The density, formation energy and volume per atom shown here for 8 crystals of space group Amm2 that contain germanium come from PBE calculations run in SIESTA 5.4.2. Unlike the other columns, the mean atomic mass is simply worked out from each formula. Calculations like these don't show whether all of these crystals can actually be made, and some of them exist only on paper.

```
crystal        mean atomic mass (u)  density (g/cm³)  formation energy (eV/atom)  volume per atom (Å³)
ZrHfCo4Si2Ge2                 70.69            8.270                      -0.571                 14.19
TiNbGe2                       71.51            7.006                      -0.318                 16.95
Ni2Pt4Ge3                    123.96           13.742                      -0.238                 14.98
ZrHfCo4Si3Ge                  66.23            7.930                      -0.667                 13.87
ZrHfCo4SiGe3                  75.14            8.596                      -0.477                 14.52
Ti3NiPd2Ge3                   70.34            7.589                      -0.650                 15.39
PdPt5SiGe2                   139.46           14.907                      -0.472                 15.54
Si2Ge3Sn2C                    65.44            4.804                       0.360                 22.62
```

There is a general tendency here: the formation energy is mostly higher where the volume per atom is larger. Ti3NiPd2Ge3 and ZrHfCo4SiGe3 go against the trend. With 15.39 Å³ against 14.52 Å³, Ti3NiPd2Ge3 has the larger volume per atom, yet its formation energy of -0.650 eV/atom is lower than the -0.477 eV/atom of ZrHfCo4SiGe3.